## Films that contain cobalt: density of states near the Fermi level and work function

This table holds calculated density of states near the Fermi level and work function for 9 films that contain cobalt. The method was PBE, and the program was GPAW.

```
crystal           crystal structure                     film  DOS within 0.2 eV of the Fermi level (states/eV per atom)  work function (eV)
Ga2FeCo3As2(001)                  –   9 Å, Fe at the surface                                                      0.806                 4.3
CoNi4Si10(001)                 C2/m                    8.1 Å                                                      0.389                 5.0
CaCo2As2(101)                I4/mmm                    3.7 Å                                                      0.753                 4.5
Co3Ni2Si10(001)                C2/m                    8.1 Å                                                      0.555                 4.8
CoSn2(101)                   I4/mcm                    6.2 Å                                                      0.805                 4.2
Co3Ni2PtIr2(100)                  –  10 Å, Pt at the surface                                                      1.360                 5.0
CoRh(10-10)                    R-3m                    5.3 Å                                                      1.531                 4.6
FeCo(001)                      Imma                    4.0 Å                                                      0.611                 3.5
Co4Ir(001)                     C2/m                   16.1 Å                                                      1.372                 4.4
```

Sorting by density of states near the Fermi level does not sort the work function in any clear way. Among the 3 crystals that contain nickel, the mean work function is 4.9 eV. Among the others it is 4.2 eV.